**Calculated volume per atom, minimum direct gap, formation energy and effective hole mass of crystals of space group R3m**

For this exercise, the volume per atom, minimum direct gap, formation energy and effective hole mass of 8 crystals of space group R3m were calculated with PBE, using VASP 6.6.1, and collected in the table below.

| crystal | volume per atom (Å³) | minimum direct gap (eV) | formation energy (eV/atom) | hole mass (mₑ) |
|---|---|---|---|---|
| AlInB2N4 | 9.5 | 0.8 | -0.3314 | 0.76 |
| LiSbTe2 | 36.9 | 0.7 | -0.3459 | 0.18 |
| Al3Ga2As4P | 23.1 | 0.9 | -0.4423 | 0.18 |
| Mg2Zn5CdTe8 | 31.5 | 0.9 | -0.5489 | 0.34 |
| Zn7Se5S2 | 22.6 | 1.2 | -0.7246 | 0.29 |
| Mg3Cd5SeS7 | 25.4 | 1.4 | -0.9071 | 0.50 |
| Mg2Zn5SeS6 | 21.5 | 1.7 | -0.9358 | 0.64 |
| Zr2Pt2SiGe | 19.5 | 1.6 | -1.0213 | 0.43 |

In this set, the formation energy ranged from -1.0213 eV/atom for Zr2Pt2SiGe to -0.3314 eV/atom for AlInB2N4. Crystals with a larger minimum direct gap mostly had a lower formation energy, though the tendency was not strict. For AlInB2N4 compared with LiSbTe2, the tendency was reversed. The minimum direct gap was 0.8 eV against 0.7 eV, while the formation energy was -0.3314 eV/atom against -0.3459 eV/atom, so AlInB2N4 had the larger minimum direct gap and still the higher formation energy. Averaged over the 3 crystals that contain selenium, the formation energy was -0.8558 eV/atom. The remaining crystals averaged -0.5380 eV/atom.

Whether all of these crystals can actually be made was not settled by the calculations, and some of them exist only on paper.